**Crystals that contain iodine, calculated mean nearest-neighbour distance and formation energy**

For 10 crystals that contain iodine, the mean nearest-neighbour distance and formation energy were calculated with PET-OMat-S+D3(BJ), using UPET 0.3.1. The values are given in the table below. It should be noted that the mean atomic mass is taken from the formula rather than from the calculations.

```
crystal       structure  mean atomic mass (u)  mean nearest-neighbour distance (Å)  formation energy (eV/atom)
Bi3SbI12             R3                 142.0                                3.061                     -0.7596
CsRbPb2I6        P4/mmm                 139.4                                3.397                     -1.2280
Ag2HgI4           P-42m                 132.0                                2.821                     -0.4703
SbSeI              Pnma                 109.2                                2.819                     -0.4801
Bi2SbAsS4I4          Pm                 104.2                                2.712                     -0.5347
LuCuPI             P3m1                  99.1                                2.415                     -0.6511
Cs2V2I3Br3        P-6m2                  98.8                                2.956                     -1.3111
LiAlI4           I4_1md                  90.3                                2.558                     -1.0363
Cs2Ag4IBrCl4         Pm                  87.2                                2.764                     -1.0917
NbI2Cl2            Immm                  83.5                                2.538                     -1.1790
```

As a rule, the crystals with the larger mean nearest-neighbour distance are also those with the higher mean atomic mass. An exception is found in Cs2Ag4IBrCl4 and LuCuPI: Cs2Ag4IBrCl4 has the larger mean nearest-neighbour distance of the two (2.764 Å against 2.415 Å), yet its mean atomic mass is lower than that of LuCuPI (87.2 u against 99.1 u). In this set, the mean nearest-neighbour distance is largest for CsRbPb2I6 and smallest for LuCuPI, with values of 3.397 Å and 2.415 Å.